**The electron affinity and minimum direct gap of films that contain aluminium**

For 14 films that contain aluminium, we calculated the electron affinity and minimum direct gap with PBE, using the unnamed code. The results are collected in the table that follows.

| crystal | crystal structure | film | electron affinity (eV) | minimum direct gap (eV) |
|---|---|---|---|---|
| KAlF4(100) | I-4m2 | 7.3 Å | 2.7 | 6.4 |
| Al2O3(10-11) | R-3c | 6.0 Å | 3.2 | 4.9 |
| Y2ScAlO6(11-20) | P-6m2 | 5.3 Å | 1.9 | 2.9 |
| AlP(110) | zinc blende | 3.9 Å | 3.8 | 2.4 |
| AlBN2(010) | Pmc2_1 | 15.1 Å | 3.1 | 2.2 |
| Al6As5P(10-10) | P31m | 12.0 Å | 3.8 | 1.7 |
| MgAlInO4(11-20) | R3m | 5.0 Å | 4.0 | 1.6 |
| AlInO3(11-20) | R3c | 5.2 Å | 4.8 | 1.5 |
| AlInAs2(11-20) | R3m | 8.4 Å | 3.9 | 1.2 |
| Al4SiC2(11-20) | R-3m | 3.6 Å | 3.7 | 1.2 |
| Al2GaIn2P5(11-20) | R3m | 6.0 Å | 4.8 | 0.7 |
| Al3Ga3Sb2As4(010) | Cm | 18.8 Å | 4.1 | 0.6 |
| AlTlAsP(010) | Pm | 18.7 Å | 4.4 | 0.6 |
| ScAlN2(001) | – | 9 Å, Al at the surface | 4.8 | 0.6 |

There is a general tendency in the table for a larger electron affinity to go along with a smaller minimum direct gap. One exception is AlInO3(11-20). Its electron affinity of 4.8 eV is larger than the 4.1 eV of Al3Ga3Sb2As4(010), but its minimum direct gap, at 1.5 eV, is larger than that of Al3Ga3Sb2As4(010), at 0.6 eV. The tendency does not hold for MgAlInO4(11-20) and Al4SiC2(11-20) either. Here MgAlInO4(11-20) is the crystal with the larger electron affinity, 4.0 eV as opposed to 3.7 eV, while its minimum direct gap (1.6 eV) is larger than that of Al4SiC2(11-20) (1.2 eV).